**Comparison of films that contain chromium by net spin moment per atom and density of states near the Fermi level**

The table lists net spin moment per atom and density of states near the Fermi level for 17 films that contain chromium, calculated with r2SCAN in VASP 6.6.1. The geometries are those relaxed beforehand with PBEsol.

| crystal | crystal structure | film | net moment per atom (μB) | DOS within 0.2 eV of the Fermi level (states/eV per atom) |
|---|---|---|---|---|
| CrCuSe2(11-20) | R3m | 7.4 Å | 0.750 | 0.180 |
| NbCrSi4(0001) | – | 9 Å, Cr at the surface | 0.474 | 0.576 |
| Cr5Se4O6(001) | – | 7 Å, Se at the surface | 0.757 | 0.411 |
| CrSb2(001) | Pnnm | 7.8 Å | 1.087 | 0.425 |
| NbCrAlC(11-20) | P-6m2 | 6.0 Å | 0.462 | 0.537 |
| Zr2Ti2CrN5(010) | Immm | 8.7 Å | 0.295 | 0.309 |
| CrTe(10-10) | NiAs type | 14.0 Å | 1.993 | 0.332 |
| Cr2SbTe(11-20) | P-6m2 | 6.0 Å | 1.755 | 0.399 |
| Ti2CrN3(001) | Immm | 4.4 Å | 0.421 | 0.386 |
| Cr5S4O6(001) | – | 7 Å, S at the surface | 0.667 | 0.283 |
| Ti8Cr4C3O3(110) | – | 7 Å, Cr at the surface | 0.580 | 0.418 |
| Cr3SbP2(100) | – | 8 Å, Sb at the surface | 0.774 | 0.704 |
| CrB2(11-20) | P6/mmm | 4.4 Å | 0.292 | 0.326 |
| CrFeSi4(110) | – | 8 Å, Cr at the surface | 0.660 | 0.606 |
| Cr3Se4(001) | C2/m | 11.2 Å | 1.429 | 0.253 |
| Ta6Cr4C5(11-20) | – | 8 Å, Cr at the surface | 0.609 | 0.685 |
| CrCo2Pd3O6(010) | C2/m | 12.8 Å | 0.363 | 0.248 |

No clear trend links density of states near the Fermi level to net spin moment per atom in this table. The largest net spin moment per atom belongs to CrTe(10-10) (1.993 μB), the smallest to CrB2(11-20) (0.292 μB).